For each of 9 crystals of space group Pc, the following table gives the longitudinal speed of sound, Poisson's ratio and mean nearest-neighbour distance as calculated with PET-OMat-S in UPET.

```
crystal,longitudinal speed of sound (km/s),Poisson's ratio,mean nearest-neighbour distance (Å)
AlGaAg2Te4,3.4,0.3278,2.6995
Zn2CdHgTe2Se2,3.3,0.3123,2.5847
HfNbO4,6.3,0.3097,2.0916
HfWO4,5.4,0.2955,2.0553
HfWN2O2,6.0,0.2906,2.0211
ZnCd2WN4,4.8,0.3401,2.0057
ZrVO4,7.7,0.3092,1.9366
HfVO4,6.6,0.3016,1.9364
TiVO4,8.5,0.2688,1.9002
```

There is a general tendency for the mean nearest-neighbour distance to be smaller where the longitudinal speed of sound is higher. This does not hold for HfNbO4 compared with ZnCd2WN4. With a higher longitudinal speed of sound, 6.3 km/s versus 4.8 km/s, HfNbO4 nonetheless has a larger mean nearest-neighbour distance, 2.0916 Å versus 2.0057 Å. No uniform trend of the mean nearest-neighbour distance accompanies the steps down the group in TiVO4 1.9002 Å, ZrVO4 1.9366 Å, HfVO4 1.9364 Å. Across the table, the mean nearest-neighbour distance ranges from 1.9002 Å for TiVO4 to 2.6995 Å for AlGaAg2Te4.